For 8 crystals of space group R-3m, effective hole mass and minimum direct gap were calculated with PBEsol in CP2K and are given in the table. Relaxation of the structures had been done with r2SCAN, ahead of the calculations listed here. Mean atomic masses were taken from the formulas and were not a result of the calculations.

| crystal | mean atomic mass (u) | hole mass (mₑ) | minimum direct gap (eV) |
|---|---|---|---|
| Sr3Nb2O8 | 44 | 2.1 | 4.19 |
| Sr3Ta2O8 | 58 | 2.1 | 4.02 |
| HfSnO4 | 60 | 1.0 | 2.79 |
| HfGeO4 | 53 | 1.0 | 2.08 |
| HfTiO4 | 48 | 0.6 | 1.83 |
| Sc4InN5 | 36 | 0.4 | 1.33 |
| LiAuBr2 | 91 | 0.7 | 1.00 |
| Ge3Sn3N8 | 49 | 0.7 | 0.59 |

Crystals that contain oxygen, 5 in all, averaged 1.4 mₑ in effective hole mass, against 0.6 mₑ for the remaining ones. A tendency showed between effective hole mass and minimum direct gap: the two mostly rose together. Ge3Sn3N8 and Sc4InN5 did not fit the tendency. Ge3Sn3N8 had the larger effective hole mass, 0.7 mₑ against 0.4 mₑ, and still the smaller minimum direct gap, 0.59 eV against 1.33 eV.